This table gives the formation energy, maximum atomic spin moment and lattice parameter a of 9 crystals of space group Fd-3m that contain chromium, as obtained from PBE calculations carried out in VASP. No calculation is needed for the mean atomic mass, which follows from the formula.

```
crystal    formation energy (eV/atom)  max. spin moment of an atom (μB)   a (Å)  mean atomic mass (u)
Zr3TaCr2                        0.024                              0.00  12.106                 93.10
Hf3Cr3B                        -0.074                              0.93  12.080                100.32
Mg3Cr2Si                        0.087                              2.21  11.791                 34.17
Nb3Cr3C                        -0.179                              0.00  11.558                 63.82
Cr4Pt2B                         0.028                              2.15  11.292                 86.99
Cr3Re3C                         0.079                              0.00  11.079                103.80
Cr4Fe2C                         0.042                              1.41  10.586                 47.38
Cr3Fe2NiC                       0.111                              1.96  10.584                 48.34
Cr6Co6C                         0.116                              0.00  10.338                 52.12
```

The lattice parameter a ranges from 10.338 Å for Cr6Co6C to 12.106 Å for Zr3TaCr2. Looking down the table, one sees that the formation energy mostly runs opposite to the lattice parameter a: crystals with a larger lattice parameter a usually have a lower formation energy. A comparison of Zr3TaCr2 with Nb3Cr3C runs against this tendency: Zr3TaCr2 has a larger lattice parameter a (12.106 Å against 11.558 Å), and yet its formation energy, 0.024 eV/atom, is higher than the -0.179 eV/atom of Nb3Cr3C. The comparison of Mg3Cr2Si with Cr4Pt2B gives a further counterexample. The lattice parameter a is larger for Mg3Cr2Si (11.791 Å) than for Cr4Pt2B (11.292 Å), while the formation energy is higher for Mg3Cr2Si (0.087 eV/atom) than for Cr4Pt2B (0.028 eV/atom). If the table is split into the 5 crystals that contain carbon and the others, the mean lattice parameter a is 10.829 Å for the first group and 11.817 Å for the second.